### Table of maximum atomic spin moment and ionisation energy for sheets that contain chromium

In this experiment 8 sheets that contain chromium were calculated with r2SCAN in VASP, and their maximum atomic spin moment and ionisation energy are set out below. No relaxation was performed at this stage. The structures had already been relaxed with PBEsol.

\begin{tabular}{lrr}
\hline
crystal & max. spin moment of an atom (μB) & ionisation energy (eV) \\
\hline
CrGeTe3 & 3.244 & 5.05 \\
TiCrCl6 & 3.096 & 5.59 \\
CrSBr & 3.000 & 6.40 \\
CrCoS2Br2 & 2.991 & 6.22 \\
CrAgP2Se6 & 2.982 & 5.61 \\
VCrCl6 & 2.954 & 6.59 \\
CrPS4 & 2.948 & 6.08 \\
CrCl3 & 2.893 & 7.28 \\
\hline
\end{tabular}

The maximum atomic spin moment and the ionisation energy broadly run against each other: crystals whose maximum atomic spin moment is larger mostly have a lower ionisation energy. The tendency fails for CrSBr relative to CrAgP2Se6: the maximum atomic spin moment is larger for CrSBr (3.000 μB, as against 2.982 μB), whereas the ionisation energy is higher (6.40 eV, as against 5.61 eV). The maximum atomic spin moment ranges from 2.893 μB for CrCl3 to 3.244 μB for CrGeTe3.